Crystals of space group Cm that contain phosphorus and their calculated density and minimum optical phonon frequency

Calculated values of the density and minimum optical phonon frequency are reported for 19 crystals of space group Cm that contain phosphorus. UPET was used throughout, with PET-MAD-S 1.6 as the method.

| crystal | density (g/cm³) | min. optical phonon at Γ (cm⁻¹) |
|---|---|---|
| Al2Ga3InP6 | 3.7 | 62 |
| Al2Ga5InP8 | 3.8 | 57 |
| Al2GaPN2 | 3.8 | 174 |
| AlIn3B2P6 | 4.1 | 90 |
| Al4Ga3As6P | 4.2 | 70 |
| AlGa2In3P6 | 4.2 | 59 |
| Ga5InP6 | 4.3 | 65 |
| AlIn5As2P4 | 4.7 | 44 |
| AlIn2As2P | 4.7 | 64 |
| Ga5SbAs2P2 | 5.0 | 64 |
| In8SbAsP6 | 5.0 | 36 |
| In2BAsP2 | 5.0 | 66 |
| In5As2P3 | 5.1 | 52 |
| In7As3P4 | 5.1 | 47 |
| In3SbAsP | 5.4 | 49 |
| Ga6PN5 | 5.7 | 104 |
| Nb4AsP3 | 6.8 | 153 |
| TaNbP2 | 8.7 | 90 |
| Au4Pb2SbP3 | 10.0 | 18 |

When the density is compared with the minimum optical phonon frequency, no clear pattern emerges. A mean density of 4.2 g/cm³ is obtained for the 8 crystals that contain aluminium, and one of 6.0 g/cm³ for the remaining crystals.

These calculations do not reveal whether each of the crystals can be produced. Several of them have so far been described only on paper.